Calculated work function and density of states near the Fermi level of films with (010) faces

Using the unnamed code with r2SCAN, the work function and density of states near the Fermi level were calculated for 7 films with (010) faces, and the results are gathered in the table.

<table>
<tr><th>crystal</th><th>crystal structure</th><th>film</th><th>work function (eV)</th><th>DOS within 0.2 eV of the Fermi level (states/eV per atom)</th></tr>
<tr><td>Hf2TiCN2(010)</td><td>Imm2</td><td>6.8 Å</td><td>2.6</td><td>0.29</td></tr>
<tr><td>MgSi(010)</td><td>P-1</td><td>11.5 Å</td><td>3.2</td><td>0.19</td></tr>
<tr><td>TiNbCN(010)</td><td>C2/m</td><td>6.1 Å</td><td>3.6</td><td>0.43</td></tr>
<tr><td>Ta2VC3(010)</td><td>Immm</td><td>8.7 Å</td><td>3.7</td><td>0.34</td></tr>
<tr><td>ZrTiSi4(010)</td><td>Amm2</td><td>7.2 Å</td><td>4.4</td><td>0.64</td></tr>
<tr><td>Ni3Ag2Sn2(010)</td><td>Cm</td><td>6.0 Å</td><td>4.4</td><td>0.67</td></tr>
<tr><td>PtRu2(010)</td><td>Immm</td><td>7.6 Å</td><td>5.0</td><td>1.36</td></tr>
</table>

Of all entries, PtRu2(010) shows the largest work function, 5.0 eV, and Hf2TiCN2(010) the smallest, 2.6 eV. The density of states near the Fermi level and the work function tend to rise together, with a higher density of states near the Fermi level generally accompanied by a larger work function. Not every crystal follows this pattern. Compare Hf2TiCN2(010) and MgSi(010), whose density of states near the Fermi level values are 0.29 states/eV per atom and 0.19 states/eV per atom, respectively. Although the density of states near the Fermi level of Hf2TiCN2(010) is higher, its work function (2.6 eV) is smaller than that of MgSi(010) (3.2 eV). The 3 crystals that contain carbon have a mean work function of 3.3 eV, compared with 4.2 eV for the rest.